Net spin moments per atom for a set of crystals that contain aluminium

The table below lists the net spin moments per atom of 9 crystals that contain aluminium, calculated with LDA (VWN) in FLEUR. The calculations were performed on crystal structures that had first been relaxed with PBEsol. It should be kept in mind that the mean atomic mass follows from the formula and is therefore not an outcome of the calculations. It should be borne in mind that these calculations cannot show whether every crystal considered here can be made. Some are known only as hypothetical structures.

| crystal | net moment per atom (μB) | mean atomic mass (u) |
|---|---|---|
| Al3CoNiIr (P4mm) | 0.03 | 65.13 |
| TiAl2GaO6 (R3) | 0.10 | 26.75 |
| Al8Co3Cu3Pt2 (Pmm2) | 0.04 | 60.84 |
| Y2Mn2AlSb (Amm2) | 0.83 | 72.74 |
| SmTi2AlN (P4/mmm) | 1.20 | 57.42 |
| EuAl2 (cubic Laves) | 2.32 | 68.64 |
| ZrAlFe4 (F-43m) | 0.93 | 56.93 |
| La2AlRuO6 (R-3) | 0.09 | 50.19 |
| TiAl3O6 (R3) | 0.10 | 22.48 |

Of the crystals in the table, EuAl2 has the largest net spin moment per atom (2.32 μB) and Al3CoNiIr the smallest (0.03 μB). No clear connection between the mean atomic mass and the net spin moment per atom can be discerned in these data. A mean net spin moment per atom of 0.10 μB is found for the 3 crystals that contain oxygen, compared with 0.89 μB for the rest of the table.